For 9 point defects in crystals that contain tungsten, the table gives the density of states near the Fermi level and distance to the site's neighbours as calculated with r2SCAN+D3(BJ). The calculations were run in GPAW.

```
crystal,crystal structure,defect,DOS within 0.4 eV of the Fermi level (states/eV per atom),mean distance to neighbours (Å)
Ta2WMoS8,Pmm2,12.5% Cl,0.21,2.5091
HfWS4,P-6m2,25% P,0.24,2.7118
VWSe2S2,P3m1,25% P,0.27,2.3138
W2Te3Se,Pm,25% Nb,0.31,2.8291
NbWSe4,P-6m2,6.25% Bi,0.32,3.0089
WMoTe4,Pmn2_1,12.5% As,0.32,2.6417
TaWS4,P-3m1,12.5% As,0.34,2.7821
NbW3SeS7,P3m1,14.3% Sb,0.35,2.8896
WAsI,Pm,25% Nb,0.41,2.8434
```

At 3.0089 Å, the distance to the site's neighbours of NbWSe4 with 6.25% Bi is the largest in this set, while VWSe2S2 with 25% P has the smallest distance to the site's neighbours, 2.3138 Å. In this table, a higher density of states near the Fermi level mostly goes along with a larger distance to the site's neighbours.

NbWSe4 with 6.25% Bi and WAsI with 25% Nb are one counterexample. The density of states near the Fermi level of WAsI with 25% Nb (0.41 states/eV per atom) is higher than that of NbWSe4 with 6.25% Bi (0.32 states/eV per atom), but the distance to the site's neighbours of WAsI with 25% Nb (2.8434 Å) is smaller than that of NbWSe4 with 6.25% Bi (3.0089 Å). If only the 5 crystals that contain sulfur are considered, the mean distance to the site's neighbours is 2.6413 Å. The remaining crystals give a mean of 2.8308 Å.